The table lists the band gap, volume per atom and density of 17 crystals of three elements, calculated with r2SCAN+D3(BJ)-ATM in the unnamed plane-wave code.

```
crystal	structure	band gap (eV)	volume per atom (Å³)	density (g/cm³)
Ti2CN	R-3m	0.0	9.72	5.198
Bi3Te2O	P-3m1	0.0	28.23	8.804
NbPO4	Cmcm	0.0	10.94	4.754
ThCu2Si2	I4/mmm	0.0	16.35	8.434
ZnSiN2	P3m1	1.2	10.37	4.863
MgZn3O4	P3m1	1.7	11.73	5.035
Al2AsP	Pmn2_1	1.7	21.46	3.093
TaNO	P2_1/c	2.3	10.62	10.999
ZrTi3O8	Cmmm	2.3	10.94	4.588
H3SeC4	P2_1/c	2.5	12.18	2.216
HfTiO4	Cmmm	2.6	11.42	7.039
TaNbO5	P2_1/m	2.7	13.85	6.062
SiGe5N8	Pm	3.1	11.92	5.007
NaLiH2	P4/mmm	4.3	10.92	1.214
Si3SnO8	Cmmm	4.4	8.75	5.232
SrTa2O6	P-31m	4.9	14.29	7.042
Ba3Nb2O8	R-3m	5.3	17.26	5.372
```

In this table, the band gap and the density show no clear relation.